### Computed minimum direct gap and ionisation energy for single layers

Below are 13 single layers with their minimum direct gap and ionisation energy. All values were calculated with PBE+D2 using Quantum ESPRESSO. The crystal structures were relaxed with PBE+D3(BJ) before these calculations.

| crystal | minimum direct gap (eV) | ionisation energy (eV) |
|---|---|---|
| Nb2O5 | 2.99 | 9.28 |
| MgBr2 | 4.85 | 7.33 |
| SnS2 | 1.84 | 6.76 |
| ZrNCl | 2.15 | 6.68 |
| ZrBrN | 1.85 | 6.41 |
| MoS2 | 1.78 | 5.92 |
| As2S3 | 2.19 | 5.61 |
| NbIBrO | 0.99 | 5.54 |
| InTe | 1.65 | 5.47 |
| MoSe2 | 1.56 | 5.30 |
| Sb2Se3 | 0.86 | 5.17 |
| Sc2Te3 | 0.99 | 5.15 |
| GaGeTe | 1.00 | 5.01 |

The largest minimum direct gap in the table belongs to MgBr2, at 4.85 eV, and the smallest minimum direct gap belongs to Sb2Se3, at 0.86 eV. In most cases, the crystals with a higher ionisation energy also show a larger minimum direct gap. Not every pair fits. The ionisation energy of SnS2 is higher than that of As2S3 (6.76 eV against 5.61 eV), and still the minimum direct gap of SnS2 is smaller (1.84 eV against 2.19 eV). A further case is NbIBrO compared with MoSe2. With 5.54 eV against 5.30 eV, the ionisation energy of NbIBrO is higher, yet its minimum direct gap is smaller: 0.99 eV for NbIBrO and 1.56 eV for MoSe2.